## Calculated c-axis product of resistivity and mean free path, mean nearest-neighbour distance, density and c-axis Drude plasma energy in crystals of space group P-3m1

The table lists c-axis product of resistivity and mean free path, mean nearest-neighbour distance, density and c-axis Drude plasma energy for 7 crystals of space group P-3m1. All values were calculated with PBEsol in VASP.

<table>
<tr><th>crystal</th><th>c-axis product of resistivity and mean free path (×10⁻¹⁶ Ω m²)</th><th>mean nearest-neighbour distance (Å)</th><th>density (g/cm³)</th><th>c-axis Drude plasma energy (eV)</th></tr>
<tr><td>Al2Ru3Si</td><td>9.468</td><td>2.5300</td><td>8.337</td><td>5.46</td></tr>
<tr><td>Lu3Sb2S</td><td>45.734</td><td>2.8597</td><td>9.177</td><td>2.60</td></tr>
<tr><td>TaNb2C3</td><td>7.927</td><td>2.2169</td><td>10.142</td><td>7.15</td></tr>
<tr><td>Al3CoIr2</td><td>19.396</td><td>2.5152</td><td>11.351</td><td>4.27</td></tr>
<tr><td>RhRu2</td><td>6.209</td><td>2.6220</td><td>12.618</td><td>6.89</td></tr>
<tr><td>CoOs</td><td>5.425</td><td>2.4867</td><td>16.697</td><td>6.53</td></tr>
<tr><td>RuOs</td><td>4.306</td><td>2.6478</td><td>17.746</td><td>9.03</td></tr>
</table>

The mean nearest-neighbour distance ranges from 2.2169 Å for TaNb2C3 to 2.8597 Å for Lu3Sb2S. Sorting the table by the c-axis Drude plasma energy does not bring the mean nearest-neighbour distances into any clear order.